In this table you will find 14 crystals with the Heusler structure. I computed their minimum optical phonon frequency, maximum zone-centre phonon frequency without LO shift, Fermi velocity and lattice parameter a with LDA, running SIESTA.

| crystal | min. optical phonon at Γ (cm⁻¹) | max. phonon at Γ, no LO shift (cm⁻¹) | mean Fermi velocity (×10⁵ m/s) | a (Å) |
|---|---|---|---|---|
| LiAl2Pt | 198 | 443.7 | 10.1 | 6.00 |
| Al2CuRh | 143 | 324.6 | 8.6 | 5.90 |
| YInAu2 | 83 | 162.1 | 8.5 | 6.82 |
| YInAg2 | 101 | 174.4 | 7.4 | 6.81 |
| YInCu2 | 123 | 204.3 | 6.9 | 6.45 |
| NaLi2Pb | 141 | 300.9 | 6.7 | 6.83 |
| In2NiSn | −69 | 130.7 | 6.0 | 6.85 |
| ZrZnAg2 | 132 | 204.1 | 6.0 | 6.42 |
| LiSc2Rh | 163 | 411.5 | 4.2 | 6.41 |
| TiTaRu2 | 173 | 228.6 | 3.6 | 6.15 |
| TiAlRu2 | 195 | 338.7 | 3.5 | 5.99 |
| MnAlRu2 | 230 | 356.9 | 3.2 | 5.87 |
| FeOs2Sn | 138 | 226.8 | 2.8 | 6.16 |
| Mn2ReSi | 183 | 336.1 | 2.8 | 5.68 |

The lattice parameter a ranges from 5.68 Å for Mn2ReSi up to 6.85 Å for In2NiSn. If I compare two crystals from the table, the one with the higher minimum optical phonon frequency more often than not has the smaller lattice parameter a. I would point to NaLi2Pb and YInCu2 as a case that goes against this. Although NaLi2Pb has the higher minimum optical phonon frequency (141 cm⁻¹, compared with 123 cm⁻¹), its lattice parameter a (6.83 Å) is larger than that of YInCu2 (6.45 Å). LiAl2Pt and Al2CuRh break the tendency too. I get a higher minimum optical phonon frequency for LiAl2Pt (198 cm⁻¹, compared with 143 cm⁻¹ for Al2CuRh), but the lattice parameter a of LiAl2Pt is larger, at 6.00 Å compared with 5.90 Å. The lattice parameter a grows steadily along YInCu2 6.45 Å, YInAg2 6.81 Å, YInAu2 6.82 Å, as the changing element moves down its group. I follow the usual convention here and print imaginary phonon frequencies with a minus sign. Whenever one appears, the structure in this form is not stable.